For 19 crystals that contain beryllium, elastic constant C11, shear modulus, volume per atom and elastic constant C44 were calculated with PBEsol in VASP 6.6.1, and the table gives the results.

| crystal | C11 (GPa) | shear modulus (GPa) | volume per atom (Å³) | C44 (GPa) |
|---|---|---|---|---|
| BeNi (CsCl type) | 270.0 | 100 | 8.624 | 149.10 |
| Be5Co (F-43m) | 327.0 | 140 | 7.919 | 146.61 |
| TiBeSi (P6_3/mmc) | 316.2 | 109 | 12.379 | 129.22 |
| Be5Au (F-43m) | 327.7 | 125 | 9.336 | 118.65 |
| BePd2 (I4/mmm) | 339.7 | 76 | 12.142 | 77.87 |
| Be2SiSnP4 (I-4) | 144.8 | 59 | 17.963 | 71.42 |
| BeCu (CsCl type) | 297.2 | 76 | 9.473 | 65.89 |
| BeCuS2 (P-4m2) | 136.3 | 36 | 15.415 | 52.73 |
| BeTe (zinc blende) | 99.9 | 41 | 22.094 | 50.23 |
| Zn2BeSe3 (I-4m2) | 121.0 | 34 | 20.507 | 44.88 |
| LiBeAs (P4/nmm) | 158.9 | 37 | 14.167 | 35.88 |
| Be3CdSe3S (R3m) | 124.1 | 36 | 18.768 | 32.39 |
| MgBe3Te4 (P-43m) | 78.8 | 26 | 24.793 | 32.23 |
| ZnBeTeS (R3m) | 100.6 | 32 | 20.895 | 29.88 |
| BeAg2PbS4 (I-42m) | 76.0 | 17 | 21.245 | 26.04 |
| La2Be3As4 (P-6m2) | 110.9 | 28 | 23.625 | 24.91 |
| BeCd2SeS2 (P3m1) | 77.3 | 18 | 22.138 | 15.43 |
| MgBeHg2Te4 (P3m1) | 59.9 | 15 | 31.159 | 12.36 |
| NaBeBi (P6_3/mmc) | 110.0 | 22 | 24.244 | 11.47 |

Crystals with a larger volume per atom mostly have a lower shear modulus. The tendency fails for BeTe and Zn2BeSe3: volume per atom 22.094 Å³ against 20.507 Å³, shear modulus 41 GPa against 34 GPa. The crystal with the larger volume per atom, BeTe, has the higher shear modulus. The tendency likewise fails for MgBe3Te4 against BeAg2PbS4: a larger volume per atom (24.793 Å³ against 21.245 Å³) goes with a higher shear modulus (26 GPa against 17 GPa). For the 4 crystals that contain tellurium, the volume per atom averages 24.735 Å³. The remaining crystals average 15.863 Å³. The largest volume per atom is that of MgBeHg2Te4, at 31.159 Å³, and the smallest is that of Be5Co, at 7.919 Å³.